Maximum atomic spin moments of crystals that contain iron

Calculations with PBEsol in FLEUR MaX-R8.1 give the maximum atomic spin moments of the 20 crystals that contain iron listed in the table below. The crystal structures had been relaxed beforehand with another method, r2SCAN. The mean atomic mass in the table is not a result of the calculations. It follows directly from the formula.

```
crystal                    mean atomic mass (u)  max. spin moment of an atom (μB)
MgFeO2 (P4/mmm)                            28.0                              3.53
Li3Fe3PdO8 (R-3m)                          28.2                              3.91
TiFeO3 (R-3)                               30.3                              3.56
TiFeO3 (R3c)                               30.3                              3.61
Ti2FeNiO6 (R3)                             30.6                              3.66
VFeO3 (R3c)                                31.0                              3.45
MgFe4NiO8 (R3m)                            31.0                              3.59
FeF2 (rutile)                              31.3                              3.44
FeO (rock salt)                            35.9                              3.59
K3NaFeCl6 (R-3m)                           37.2                              3.52
FeSbO4 (Cmmm)                              40.3                              3.90
LaFeO3 (cubic perovskite)                  48.6                              2.72
FeNi3 (Cu3Au type)                         58.0                              2.88
Ba2TaFeO6 (P4/mmm)                         60.7                              3.46
BiFeO3 (R3c)                               62.6                              3.66
BiFeO3 (cubic perovskite)                  62.6                              2.64
FeNi2Pd (R3m)                              69.9                              2.77
FeCoRuGe (P3m1)                            72.1                              2.91
Fe6NiPt (P-6m2)                            73.6                              2.71
FeTe (NiAs type)                           91.7                              2.35
```

As a broad tendency, the crystals with the larger maximum atomic spin moment are those with the lower mean atomic mass, but the tendency admits exceptions. One departure from the rule is found in BiFeO3 (R3c), whose maximum atomic spin moment of 3.66 μB is larger than the 3.45 μB of VFeO3, while its mean atomic mass of 62.6 u is higher than the 31.0 u of VFeO3.